Calculated Fermi velocity and density of states near the Fermi level of crystals of three elements

Calculations were carried out with Quantum ESPRESSO 7.5 at the PBE level for 11 crystals of three elements. The Fermi velocity and density of states near the Fermi level obtained are listed below. The crystal structures had been relaxed beforehand with PBEsol.

| crystal | structure | mean Fermi velocity (×10⁵ m/s) | DOS within 0.2 eV of the Fermi level (states/eV per atom) |
|---|---|---|---|
| NiReAs | half-Heusler | 1.873 | 1.30 |
| Ni2AsI | R3m | 3.932 | 0.94 |
| CrMoC2 | Pmm2 | 4.018 | 0.28 |
| MgAgSb | half-Heusler | 7.206 | 0.16 |
| CoAuB2 | Amm2 | 2.881 | 0.47 |
| Co2NiAg | R3m | 3.238 | 0.92 |
| RhIr2Mo | P3m1 | 4.446 | 0.91 |
| VSiGe | I4mm | 4.904 | 0.42 |
| WSiGe | I4mm | 5.010 | 0.16 |
| NbAl2Ru | I-4m2 | 3.732 | 0.53 |
| Ti2AlIr | P4/mmm | 3.127 | 1.00 |

The mean density of states near the Fermi level is 1.05 states/eV per atom for the 3 crystals that contain nickel and 0.49 states/eV per atom for those that do not. A tendency is observed for the density of states near the Fermi level to be lower where the Fermi velocity is higher. Not every pair fits. For Ni2AsI the Fermi velocity is 3.932 ×10⁵ m/s and the density of states near the Fermi level is 0.94 states/eV per atom. For CoAuB2 they are 2.881 ×10⁵ m/s and 0.47 states/eV per atom. The density of states near the Fermi level of Ni2AsI is higher, although its Fermi velocity is higher.